The density and formation energy of 10 crystals that contain sulfur were calculated with SOGGA in VASP and are tabulated below.

| crystal | density (g/cm³) | formation energy (eV/atom) |
|---|---|---|
| Al4SeC2S (I-4) | 3.213 | −0.409 |
| MgZn3SeS3 (R3m) | 3.984 | −0.855 |
| Zn3BeSeS3 (R3m) | 4.286 | −0.770 |
| W2S5O (I4/mmm) | 5.019 | −0.305 |
| AlWS4 (Cmmm) | 5.109 | −0.565 |
| AlWSeS3 (Amm2) | 5.594 | −0.480 |
| Cu2HgSnS4 (I-42m) | 5.793 | −0.318 |
| AlWSe3S (Amm2) | 6.383 | −0.361 |
| PtS (zinc blende) | 10.037 | 0.031 |
| PtS (rock salt) | 12.446 | −0.054 |

In most cases the formation energy is higher where the density is higher. The tendency does not hold for Zn3BeSeS3 and Al4SeC2S: the density of Zn3BeSeS3 is higher (4.286 g/cm³ against 3.213 g/cm³), while its formation energy is lower (−0.770 eV/atom against −0.409 eV/atom). AlWSeS3 and W2S5O also depart from the tendency: AlWSeS3 has the higher density (5.594 g/cm³ against 5.019 g/cm³), yet its formation energy is lower (−0.480 eV/atom against −0.305 eV/atom). Al4SeC2S has the lowest density (3.213 g/cm³), and PtS (rock salt) the highest (12.446 g/cm³).